# Defect formation energy and density of states near the Fermi level across a set of point defects in crystals that contain nickel

Using Quantum ESPRESSO 7.5 at the PBEsol level, we computed the defect formation energy and density of states near the Fermi level of 10 point defects in crystals that contain nickel. The table collects these results.

\begin{tabular}{lrrrr}
\hline
crystal & crystal structure & defect & defect formation energy (eV) & DOS within 0.4 eV of the Fermi level (states/eV per atom) \\
\hline
CoNiSi4 & R-3m & Co vacancy, cell of 23 atoms & 3.071 & 0.248 \\
Al2Ni3Cu3 & P-4m2 & Al vacancy, cell of 31 atoms & 3.007 & 0.411 \\
NiRhAs & P4/nmm & As-on-Rh antisite, cell of 24 atoms & 2.936 & 0.401 \\
CoNi2Si6 & Immm & Si vacancy (next to 2 Co and 2 Ni), cell of 35 atoms & 2.040 & 0.222 \\
NiSe & R3m & Se-on-Ni antisite, cell of 30 atoms & 1.763 & 0.578 \\
LaNi2B2C & I4/mmm & C vacancy, cell of 29 atoms & 0.937 & 0.435 \\
NiCuSe2 & P3m1 & Se-on-Cu antisite (site 1 of 3), cell of 36 atoms & 0.902 & 0.531 \\
TiAl4Ni & Amm2 & Al-on-Ni antisite, cell of 36 atoms & 0.742 & 0.429 \\
Cr2NiO4 & spinel & O interstitial, cell of 29 atoms & 0.532 & 0.500 \\
NaLaNi4Si2 & P-6m2 & Na interstitial, cell of 33 atoms & 0.163 & 0.629 \\
\hline
\end{tabular}

The density of states near the Fermi level ranges from 0.222 states/eV per atom for the Si vacancy in CoNi2Si6 to 0.629 states/eV per atom for the Na interstitial in NaLaNi4Si2. Crystals with a higher defect formation energy mostly have a lower density of states near the Fermi level, although this is a tendency rather than a strict rule. The tendency does not hold for the Se-on-Ni antisite in NiSe and the Al-on-Ni antisite in TiAl4Ni. The defect formation energy of the Se-on-Ni antisite in NiSe is higher, 1.763 eV against 0.742 eV, but its density of states near the Fermi level, 0.578 states/eV per atom, is higher than that of the Al-on-Ni antisite in TiAl4Ni, 0.429 states/eV per atom. All defects here are neutral. Their energies refer to atoms exchanged with the pure elements.